Calculations with r2SCAN+rVV10 in VASP gave density of states near the Fermi level and maximum atomic spin moment for 10 point defects in crystals that contain sulfur. The results are listed below. The crystal structures were relaxed beforehand with PBE+D3(BJ), a different method.

| crystal | crystal structure | defect | DOS within 0.4 eV of the Fermi level (states/eV per atom) | max. spin moment of an atom (μB) |
|---|---|---|---|---|
| VWTe2S2 | P-6m2 | Se-doped, cell of 24 atoms | 0.29 | 0.936 |
| NbMoS4 | P-6m2 | V-doped, cell of 24 atoms | 0.22 | 1.291 |
| TiWTe2S2 | P-6m2 | 25% Cl | 0.33 | 0.797 |
| V2SeS3 | P3m1 | Te-doped, cell of 24 atoms | 0.21 | 1.043 |
| VWS4 | P-6m2 | Ga-doped, cell of 24 atoms | 0.27 | 0.987 |
| VW3S8 | P-6m2 | 11.1% Bi | 0.19 | 0.982 |
| VMoSe2S2 | P3m1 | H interstitial, cell of 25 atoms | 0.14 | 0.902 |
| VS2 | CdI2 type | 25% Sb | 0.51 | 1.260 |
| VCrS4 | P-6m2 | Cr-on-V antisite, cell of 24 atoms | 0.25 | 1.641 |
| VWSe2S2 | P3m1 | Se vacancy (next to 3 W), cell of 23 atoms | 0.19 | 0.978 |

The maximum atomic spin moment is largest for the Cr-on-V antisite in VCrS4 (1.641 μB) and smallest for TiWTe2S2 with 25% Cl (0.797 μB). No clear link between the maximum atomic spin moment and the density of states near the Fermi level appears here. The crystals that contain tungsten number 5. Their maximum atomic spin moment is 0.936 μB on average, against 1.227 μB for the others.